**Computed maximum shift of a host atom and outward shift of the neighbours of point defects in crystals that contain arsenic**

PBE calculations with VASP 6.6.1 were performed for 12 point defects in crystals that contain arsenic, and the resulting maximum shift of a host atom and outward shift of the neighbours are given in the table.

| crystal | crystal structure | defect | max. shift of a host atom (Å) | mean outward shift of neighbours (Å) |
|---|---|---|---|---|
| Al3InAs4 | R3m | In vacancy, cell of 31 atoms | 0.40 | -0.275 |
| AlIn2As3 | I-4m2 | Al-on-In antisite, cell of 30 atoms | 0.15 | -0.149 |
| GaIn4As5 | R3m | Ga-on-In antisite (site 3 of 4), cell of 30 atoms | 0.15 | -0.133 |
| GaInBAs3 | P3m1 | Ga-on-In antisite, cell of 24 atoms | 0.20 | -0.118 |
| AlAs | zinc blende | Al vacancy, cell of 53 atoms | 0.08 | -0.079 |
| Al3Sb2As | P3m1 | Al-on-Sb antisite (site 1 of 4), cell of 48 atoms | 0.11 | -0.067 |
| In2SbAs | P-4m2 | In-on-Sb antisite, +2% biaxial strain in the (001) plane, cell of 32 atoms | 0.08 | -0.016 |
| AlGa3InAs5 | R3m | Al-on-Ga antisite (site 2 of 3), cell of 30 atoms | 0.01 | -0.008 |
| AlGaInAs3 | P3m1 | Al-on-As antisite (next to 3 Al and 1 Ga), cell of 24 atoms | 0.12 | 0.073 |
| Al3GaAs3P | R3m | Al-on-P antisite, cell of 32 atoms | 0.19 | 0.103 |
| Ga4InAs2P3 | R3m | In-on-Ga antisite (site 2 of 4), cell of 30 atoms | 0.14 | 0.130 |
| In4AsP2N | R3m | P-on-N antisite, cell of 32 atoms | 0.24 | 0.232 |

Among the crystals listed, the In vacancy in Al3InAs4 exhibits the largest maximum shift of a host atom, at 0.40 Å, while the Al-on-Ga antisite in AlGa3InAs5 exhibits the smallest, at 0.01 Å. The outward shifts of the neighbours are not ordered in any evident manner by the maximum shifts of a host atom.